## Density of states near the Fermi level and density of crystals that contain titanium

This table holds calculated density of states near the Fermi level and density for 10 crystals that contain titanium. The calculations used rev-vdW-DF2 and were run in CP2K. Mean atomic mass comes from the chemical formula, not from the calculations.

| crystal | DOS within 0.2 eV of the Fermi level (states/eV per atom) | density (g/cm³) | mean atomic mass (u) |
|---|---|---|---|
| TiC (rock salt) | 0.1 | 4.92 | 29.94 |
| TiOs (CsCl type) | 0.2 | 13.51 | 119.05 |
| TiNbPb2O6 (P4/mmm) | 0.2 | 8.22 | 65.12 |
| TiTaC2 (Pmmn) | 0.3 | 9.94 | 63.21 |
| Zr2Ti2NbN5 (C2/m) | 0.4 | 6.74 | 44.11 |
| HfTiGe2 (Amm2) | 0.4 | 8.70 | 92.90 |
| Ti2Ta2Nb2C3 (C2/m) | 0.5 | 9.16 | 75.50 |
| Ti2Ag (I4/mmm) | 0.7 | 6.60 | 67.87 |
| TiAl (P4/mmm) | 0.9 | 3.86 | 37.42 |
| TiTaCu2Ag (I4mm) | 1.0 | 10.18 | 92.76 |

TiOs and TiAl mark the two ends of the density range. The value is 13.51 g/cm³ for TiOs and 3.86 g/cm³ for TiAl. A higher mean atomic mass tends to go with a higher density. This is a tendency, not a strict rule.

HfTiGe2 and TiTaC2 go against this tendency. HfTiGe2 has the higher mean atomic mass of the two (92.90 u against 63.21 u). Yet its density is lower: 8.70 g/cm³ against 9.94 g/cm³. HfTiGe2 has the heavier atoms, yet it is less dense than TiTaC2. Its atoms take up more room: 17.731 Å³ per atom against 10.556 Å³. Density is the mean atomic mass divided by the volume per atom, so the larger volume outweighs the heavier atoms.